Films with (110) faces: calculated electron affinity and minimum direct gap

This table collects the electron affinity and minimum direct gap of 16 films with (110) faces. Each value was calculated in VASP with PBE+D3(BJ). The structures were taken from an earlier relaxation with PBE.

| crystal | crystal structure | film | electron affinity (eV) | minimum direct gap (eV) |
|---|---|---|---|---|
| CaO(110) | rock salt | 13.7 Å | 1.425 | 2.221 |
| Na2ClF(110) | P4/mmm | 13.3 Å | 1.718 | 4.972 |
| MgO(110) | rock salt | 22.5 Å | 2.543 | 2.115 |
| Al3PN2(110) | Cmc2_1 | 15.1 Å | 3.298 | 2.646 |
| AlN(110) | zinc blende | 4.7 Å | 3.602 | 2.095 |
| AgGaS2(110) | I-42d | 4.1 Å | 3.885 | 2.644 |
| GaAs(110) | zinc blende | 10.2 Å | 4.072 | 0.895 |
| SiO2(110) | rutile | 12.0 Å | 4.073 | 3.907 |
| GaSb(110) | zinc blende | 11.0 Å | 4.073 | 0.626 |
| InAgSe2(110) | I-42d | 6.6 Å | 4.313 | 1.340 |
| InAs(110) | zinc blende | 6.5 Å | 4.371 | 0.835 |
| ZnGeP2(110) | I-42d | 3.9 Å | 4.383 | 1.372 |
| CdSe(110) | zinc blende | 13.2 Å | 4.593 | 1.112 |
| CdS(110) | zinc blende | 16.5 Å | 4.626 | 1.372 |
| HgSe(110) | zinc blende | 8.9 Å | 4.773 | 0.587 |
| SnSeS(110) | Imma | 13.5 Å | 5.350 | 0.480 |

With 4.972 eV, the minimum direct gap of Na2ClF(110) is the largest in the table. That of SnSeS(110), 0.480 eV, is the smallest. In general, a larger minimum direct gap goes with a smaller electron affinity, although the trend is not strict.

The trend does not hold for CdS(110) and GaSb(110). Although the minimum direct gap of CdS(110) is larger, at 1.372 eV compared with 0.626 eV, its electron affinity is larger: 4.626 eV against 4.073 eV. The 4 crystals that contain selenium have a mean minimum direct gap of 0.880 eV, while the others average 2.142 eV.